### Calculated density of states near the Fermi level and Fermi velocity for crystals that contain platinum

In this section we compare 17 crystals that contain platinum. With PBEsol in VASP 6.6.1, we calculate their density of states near the Fermi level and Fermi velocity, which the table lists. The calculations use crystal structures that we relax beforehand with PBE. The mean atomic mass does not come from the calculations. It follows directly from the chemical formula.

```
crystal             DOS within 0.2 eV of the Fermi level (states/eV per atom)  mean atomic mass (u)  mean Fermi velocity (×10⁵ m/s)
BaPtO2 (R-3m)                                                           1.883                 91.10                             1.3
MgPtO2 (R-3m)                                                           0.913                 62.85                             2.6
Pd2Pt (I4/mmm)                                                          2.101                135.97                             2.9
NiPtRu2 (C2/m)                                                          1.524                113.98                             2.9
Fe2NiPt (P2/m)                                                          0.897                 91.37                             3.1
CoNiPt (Imm2)                                                           1.002                104.24                             3.1
VNiPt (Imm2)                                                            0.836                101.57                             3.5
MnPt3 (Cu3Au type)                                                      0.825                160.04                             4.0
PtW (P4/mmm)                                                            0.743                189.46                             4.5
PtTeSe (P3m1)                                                           0.341                133.88                             4.9
PdPtSbI (P3m1)                                                          0.414                137.54                             5.2
Pt2SiGe (Pmm2)                                                          0.543                122.72                             5.6
Al2CoPt (P4/mmm)                                                        0.360                 76.99                             6.2
AuPtSn2 (P-3m1)                                                         0.469                157.37                             7.3
PtTe (R-3m)                                                             0.473                161.34                             7.8
AlPt (P4/mmm)                                                           0.348                111.03                             8.8
Pt2Si (I4/mmm)                                                          0.254                139.41                            10.4
```

At 10.4 ×10⁵ m/s, the Fermi velocity of Pt2Si is the highest Fermi velocity in the table. The lowest Fermi velocity belongs to BaPtO2, with 1.3 ×10⁵ m/s. Crystals with a higher density of states near the Fermi level tend to have a lower Fermi velocity. Compared with PtTeSe, PtTe goes against the trend. It has a higher density of states near the Fermi level, 0.473 states/eV per atom instead of 0.341 states/eV per atom, and still its Fermi velocity of 7.8 ×10⁵ m/s is higher than the 4.9 ×10⁵ m/s of PtTeSe.